Calculated electron affinity, mean nearest-neighbour distance and surface energy of films that contain zinc

We report the electron affinity, mean nearest-neighbour distance and surface energy of 11 films that contain zinc. The values were obtained from PBEsol calculations in Quantum ESPRESSO.

| crystal | crystal structure | film | electron affinity (eV) | mean nearest-neighbour distance (Å) | surface energy (J/m²) |
|---|---|---|---|---|---|
| ZnBe3Se2S2(11-20) | R3m | 7.2 Å | 3.500 | 2.1230 | 0.4 |
| ZnCd3Se4(11-20) | P3m1 | 6.3 Å | 4.025 | 2.5182 | 0.3 |
| TiZnO3(11-20) | R-3 | 5.1 Å | 4.058 | 1.8813 | 1.1 |
| MgZn2Se3(010) | Imm2 | 12.2 Å | 4.067 | 2.4280 | 0.4 |
| ZnGaTlO4(11-20) | R3m | 8.5 Å | 5.417 | 1.9608 | 0.9 |
| ZnGeO3(11-20) | R3c | 7.5 Å | 5.682 | 1.8403 | 1.2 |
| ZnBeHgTe3(010) | Cm | 6.4 Å | 3.709 | 2.4987 | 0.3 |
| MgZn5O6(10-10) | P31m | 4.9 Å | 4.266 | 1.8924 | 1.1 |
| Zn2SO(110) | P4/mmm | 9.5 Å | 4.897 | 2.1765 | −0.1 |
| Mg4ZnO5(100) | C2/m | 8.6 Å | 4.232 | 1.9639 | 3.1 |
| Zn2CdSe3(11-20) | P3m1 | 6.1 Å | 3.931 | 2.4312 | 0.4 |

The surface energy mostly decreases as the mean nearest-neighbour distance increases, so a larger mean nearest-neighbour distance usually means a lower surface energy. Mg4ZnO5(100) and TiZnO3(11-20) run against this tendency. Mg4ZnO5(100) has the larger mean nearest-neighbour distance of the two (1.9639 Å against 1.8813 Å), yet its surface energy is higher (3.1 J/m² against 1.1 J/m²).

ZnGaTlO4(11-20) and Mg4ZnO5(100) match closely in mean nearest-neighbour distance (1.9608 Å, 1.9639 Å) but not in surface energy (0.9 J/m², 3.1 J/m²). The mean nearest-neighbour distance is largest for ZnCd3Se4(11-20) and smallest for ZnGeO3(11-20).